The density of states near the Fermi level and lattice parameter a were calculated for 9 crystals of space group P3m1 that contain arsenic. The method is PBEsol. The program is the unnamed code.

<table>
<tr><th>crystal</th><th>DOS within 0.2 eV of the Fermi level (states/eV per atom)</th><th>a (Å)</th></tr>
<tr><td>Ga2SbAsN2</td><td>0.15</td><td>3.7864</td></tr>
<tr><td>AlAsN2</td><td>0.34</td><td>3.1056</td></tr>
<tr><td>Ga3SbAsP</td><td>0.03</td><td>4.0571</td></tr>
<tr><td>Li3Ag3AsP</td><td>0.05</td><td>4.3867</td></tr>
<tr><td>Ga3AsN2</td><td>0.14</td><td>3.4127</td></tr>
<tr><td>InBAs2</td><td>0.18</td><td>3.7626</td></tr>
<tr><td>AlIn2Sb2As</td><td>0.05</td><td>4.4106</td></tr>
<tr><td>AlSbAsN</td><td>0.29</td><td>3.9141</td></tr>
<tr><td>GaInAsN</td><td>0.34</td><td>3.6042</td></tr>
</table>

- Mean density of states near the Fermi level of the 5 crystals that contain nitrogen: 0.25 states/eV per atom. Mean density of states near the Fermi level of the others: 0.08 states/eV per atom.
- Crystals with a larger lattice parameter a mostly have a lower density of states near the Fermi level.
- One exception is AlSbAsN. It has a larger lattice parameter a than Ga3AsN2 (3.9141 Å against 3.4127 Å), but a higher density of states near the Fermi level (0.29 states/eV per atom against 0.14 states/eV per atom).